### Calculated lattice parameter c and density of crystals of the NiAs type

For 9 crystals of the NiAs type, the lattice parameter c and density were calculated with PBEsol, using VASP. The results are collected in the following table.

```json
[
  {"crystal": "LiAs", "c (Å)": 4.77, "density (g/cm³)": 4.232},
  {"crystal": "WSb", "c (Å)": 5.16, "density (g/cm³)": 12.017},
  {"crystal": "MoSb", "c (Å)": 5.19, "density (g/cm³)": 8.663},
  {"crystal": "ZnAu", "c (Å)": 5.38, "density (g/cm³)": 12.054},
  {"crystal": "CuAu", "c (Å)": 5.49, "density (g/cm³)": 12.939},
  {"crystal": "InN", "c (Å)": 5.64, "density (g/cm³)": 8.268},
  {"crystal": "CrSb", "c (Å)": 5.73, "density (g/cm³)": 7.466},
  {"crystal": "CdO", "c (Å)": 5.74, "density (g/cm³)": 8.053},
  {"crystal": "SmY", "c (Å)": 11.62, "density (g/cm³)": 6.213}
]
```

The values of the density spanned the range between LiAs, with 4.232 g/cm³, and CuAu, with 12.939 g/cm³. Between the density and the lattice parameter c, no clear relation could be made out for these crystals. The series CrSb 7.466 g/cm³, MoSb 8.663 g/cm³, WSb 12.017 g/cm³ showed a steady rise of the density as one element was replaced by the next one down its group.